Calculated distance to the site's neighbours, density of states near the Fermi level and change in volume per atom of point defects in crystals that contain tantalum

In the table I have put together the distance to the site's neighbours, density of states near the Fermi level and change in volume per atom of 17 point defects in crystals that contain tantalum. I calculated every value myself in the unnamed plane-wave code at the r2SCAN level.

| crystal | crystal structure | defect | mean distance to neighbours (Å) | DOS within 0.4 eV of the Fermi level (states/eV per atom) | change in volume (%) |
|---|---|---|---|---|---|
| ZrTaC2 | R-3m | 25% W | 2.225 | 0.28 | -1.082 |
| TiTaSi4 | Amm2 | 25% Ge | 2.624 | 0.40 | 3.192 |
| TaSi5C6 | P3m1 | N-doped, cell of 48 atoms | 1.934 | 0.17 | -0.402 |
| Ta2Si | I4/mcm | 25% Sn | 2.743 | 0.55 | 5.275 |
| TaNbN2 | P-6 | H-doped, cell of 36 atoms | 2.136 | 0.18 | -0.257 |
| TaVC2 | P4/mmm | Zr-doped, cell of 32 atoms | 2.213 | 0.47 | 1.116 |
| Ta4N5 | I4/m | S-doped, cell of 36 atoms | 2.439 | 0.19 | 2.358 |
| TaPd3 | I4/mmm | Ti-doped, cell of 36 atoms | 2.779 | 0.37 | -0.245 |
| Ta3Nb5N8 | Pm | 20% Pb | 2.451 | 0.25 | 5.820 |
| ZrTa2C3 | P-3m1 | Sc-doped, cell of 24 atoms | 2.320 | 0.26 | -0.456 |
| Ta2Ni3 | P4/nmm | Hf-doped, cell of 40 atoms | 2.640 | 0.45 | 0.516 |
| TaWC | P3m1 | Si-doped, cell of 27 atoms | 2.350 | 0.34 | 3.123 |
| TiTaNb2N4 | P3m1 | 25% C, +1.5% biaxial strain in the (0001) plane | 2.145 | 0.31 | -0.329 |
| Ti3TaSi3Ge | Pmm2 | Nb-doped, cell of 32 atoms | 2.845 | 0.51 | 0.607 |
| TiTaW2 | P2/m | 25% Bi | 3.029 | 0.72 | 5.879 |
| Ta5NbN6 | Pm | Sb-doped, cell of 24 atoms | 2.236 | 0.14 | 1.796 |
| TaWMo2N4 | P-6m2 | Sn-doped, cell of 32 atoms | 2.394 | 0.30 | 2.371 |

In general I found that a higher density of states near the Fermi level goes together with a larger distance to the site's neighbours, but not in every case. For Zr-doped TaVC2 and Ta3Nb5N8 with 20% Pb, the relation is reversed. The density of states near the Fermi level of Zr-doped TaVC2 is higher (0.47 states/eV per atom against 0.25 states/eV per atom), but its distance to the site's neighbours is smaller (2.213 Å against 2.451 Å).

A further exception in my data is TiTaNb2N4 with 25% C compared with S-doped Ta4N5. Although the density of states near the Fermi level of TiTaNb2N4 with 25% C is higher (0.31 states/eV per atom, against 0.19 states/eV per atom for S-doped Ta4N5), its distance to the site's neighbours is smaller, at 2.145 Å compared with 2.439 Å. I found the largest distance to the site's neighbours for TiTaW2 with 25% Bi, at 3.029 Å, while the smallest belongs to N-doped TaSi5C6, at 1.934 Å. If I only take the 5 crystals that contain carbon, the mean distance to the site's neighbours is 2.208 Å. The other crystals give a mean of 2.538 Å.